## Table of density, mean nearest-neighbour distance, density of states near the Fermi level and Fermi velocity for crystals with the rock-salt structure

Calculated density, mean nearest-neighbour distance, density of states near the Fermi level and Fermi velocity (method LDA, code GPAW) are tabulated for 8 crystals with the rock-salt structure.

```
crystal  density (g/cm³)  mean nearest-neighbour distance (Å)  DOS within 0.2 eV of the Fermi level (states/eV per atom)  mean Fermi velocity (×10⁵ m/s)
CuF                  6.4                                 2.20                                                      0.972                           1.668
CdO                  8.6                                 2.32                                                      0.190                           2.497
CoS                  6.4                                 2.28                                                      1.173                           3.948
TaGe                12.3                                 2.58                                                      0.604                           6.036
InAs                 7.2                                 2.80                                                      0.542                           8.890
GaAs                 6.6                                 2.64                                                      0.535                           9.790
GaSe                 6.4                                 2.69                                                      0.384                          10.541
GaSb                 7.1                                 2.82                                                      0.543                          11.838
```

- A larger mean nearest-neighbour distance mostly goes with a higher Fermi velocity.
- CdO has a larger mean nearest-neighbour distance than CoS, 2.32 Å against 2.28 Å, but a lower Fermi velocity, 2.497 ×10⁵ m/s against 3.948 ×10⁵ m/s. This runs against the trend.
- GaSb has the largest mean nearest-neighbour distance in the table (2.82 Å), and CuF has the smallest mean nearest-neighbour distance (2.20 Å).

Densities from LDA are usually slightly high, because its volumes are usually slightly small.